For 8 point defects in crystals that contain aluminium we have calculated the defect formation energy and gap between filled and empty levels with LDA, using Quantum ESPRESSO, and the results are collected in the following table.

| crystal | crystal structure | defect | defect formation energy (eV) | gap between filled and empty levels (eV) |
|---|---|---|---|---|
| Al3GaO6 | R3 | Al-on-Ga antisite, cell of 40 atoms | -3.06 | 5.232 |
| Al5GaN6 | Cm | Ga-on-Al antisite (site 1 of 5), cell of 36 atoms | 1.91 | 3.785 |
| Al3Sb2As | Imm2 | Sb-on-As antisite, cell of 30 atoms | 0.57 | 0.991 |
| AlBN2 | P-4m2 | N vacancy, −1.2% biaxial strain in the (001) plane, cell of 63 atoms | 4.72 | 0.041 |
| ScAlN2 | P-6m2 | Al vacancy, cell of 47 atoms | 6.85 | 0.000 |
| AlGaIn4As6 | Cm | In vacancy (site 2 of 4), cell of 35 atoms | 3.20 | 0.000 |
| Al4AsP3 | Amm2 | Al vacancy (next to 4 P), −1.2% biaxial strain in the (001) plane, cell of 31 atoms | 5.17 | 0.000 |
| AlGaO3 | C2/m | Al vacancy, cell of 29 atoms | 13.10 | 0.000 |

The gap between filled and empty levels tends to run against the defect formation energy. Crystals whose defect formation energy is higher mostly show a smaller gap between filled and empty levels, though not in every case. Exceptions exist, and the Ga-on-Al antisite in Al5GaN6 and the Sb-on-As antisite in Al3Sb2As provide one. Although the Ga-on-Al antisite in Al5GaN6 has the higher defect formation energy of the two, 1.91 eV against 0.57 eV, its gap between filled and empty levels of 3.785 eV is larger than that of the Sb-on-As antisite in Al3Sb2As, 0.991 eV. If we separate the 4 crystals that contain gallium from the rest, the mean gap between filled and empty levels is 2.254 eV in the first group and 0.258 eV in the second.